### Crystals of three elements, calculated minimum direct gaps

This page collects calculated minimum direct gaps for 10 crystals of three elements. The calculations used HSE06@PBE in GPAW 26.7.0. Before these calculations, all structures had been relaxed with PBEsol. Mean atomic masses were not calculated. They were taken from the formulas.

| crystal | structure | mean atomic mass (u) | minimum direct gap (eV) |
|---|---|---|---|
| YIn3O6 | R3 | 52.94 | 3.5 |
| Pb7Te6Se | C2/m | 163.93 | 0.9 |
| K3ZnCl5 | I4/mcm | 39.99 | 5.8 |
| Al4AsP3 | Amm2 | 34.47 | 2.1 |
| CsRbH2 | R-3m | 55.10 | 3.4 |
| Ga2HgTe4 | I-4 | 121.49 | 1.5 |
| Ba2ZrO4 | I4/mmm | 61.41 | 5.1 |
| CsSnCl3 | cubic perovskite | 71.59 | 1.3 |
| KSnSb | P6_3mc | 93.19 | 0.7 |
| Zn2TeSe | P-4m2 | 84.33 | 1.9 |

On the whole, the minimum direct gap is smaller in crystals whose mean atomic mass is higher. Ba2ZrO4 and Al4AsP3 go against this tendency. Ba2ZrO4 has the higher mean atomic mass (61.41 u against 34.47 u), but its minimum direct gap is larger (5.1 eV against 2.1 eV). K3ZnCl5 has the largest minimum direct gap here (5.8 eV). KSnSb has the smallest (0.7 eV).